### Minimum direct gap and mean nearest-neighbour distance of crystals that contain oxygen

Below are the minimum direct gap and mean nearest-neighbour distance for 12 crystals that contain oxygen, calculated with PBEsol+SOC as implemented in the unnamed plane-wave code.

```
crystal           structure  minimum direct gap (eV)  mean nearest-neighbour distance (Å)
WO3               ReO3 type                    1.370                                 1.90
HfO2               P4_2/nmc                    4.656                                 2.06
GeO2                 P3_121                    3.413                                 1.75
KLaSn2O6             P4/mmm                    2.013                                 2.18
Cu2O                  Pn-3m                    0.474                                 1.83
BaZrO3     cubic perovskite                    3.290                                 2.26
SnO2               P4_2/nmc                    1.045                                 2.03
TiO2               P4_2/nmc                    2.493                                 1.89
ZrO2               P4_2/nmc                    4.110                                 2.07
HfSiO4             I4_1/amd                    5.735                                 1.71
BaSrTi2O6               R3m                    2.118                                 2.06
Li2O                  Pn-3m                    3.172                                 1.79
```

The mean nearest-neighbour distance does not follow the minimum direct gap in any clear way in this set.